Calculations with PBE in CP2K gave the band gap, density and mean nearest-neighbour distance shown here for 17 crystals that contain oxygen. The mean atomic mass is not a calculated result. It follows from the chemical formula.

```
crystal,structure,mean atomic mass (u),band gap (eV),density (g/cm³),mean nearest-neighbour distance (Å)
LiO,P6_3/mmc,11,2.0,2.285,1.8122
Mg4ZrTiO8,C2/m,26,2.9,3.682,2.0108
AlGaO3,cubic perovskite,29,0.0,4.842,1.9896
ReW2S6O3,Cmmm,66,0.0,4.874,2.1126
ReWMoO9,P2/m,51,0.0,5.623,1.8855
BaZrAl2O6,P4/mmm,38,1.7,5.796,2.0203
CdSeO3,Pnma,48,0.0,6.398,2.1147
HfNb3O8,Immm,49,0.0,6.602,2.0561
Hf2S3O,P2_1,78,1.3,6.874,2.2821
Zr2TaNbO8,P-4m2,49,0.0,7.250,2.0658
PbZrO3,Amm2,69,2.6,7.605,2.1250
LuTaO4,C2/m,70,3.8,7.779,1.9625
NbAlPb2O6,Amm2,63,2.1,8.270,2.0694
SrHf2PbO6,Pmm2,75,3.4,8.712,2.1729
MoPbO3,cubic perovskite,70,0.0,8.864,2.1856
InPb2BiO6,Fm-3m,83,0.0,8.991,2.2961
HfSiO,P4/nmm,74,0.0,9.435,2.2194
```

Crystals with a larger mean nearest-neighbour distance tend to have a higher mean atomic mass. The tendency does not hold in every case. Compare CdSeO3 and LuTaO4: the former has the larger mean nearest-neighbour distance (2.1147 Å against 1.9625 Å), but its mean atomic mass is lower (48 u against 70 u). The largest mean nearest-neighbour distance in the table belongs to InPb2BiO6 (2.2961 Å), the smallest mean nearest-neighbour distance to LiO (1.8122 Å).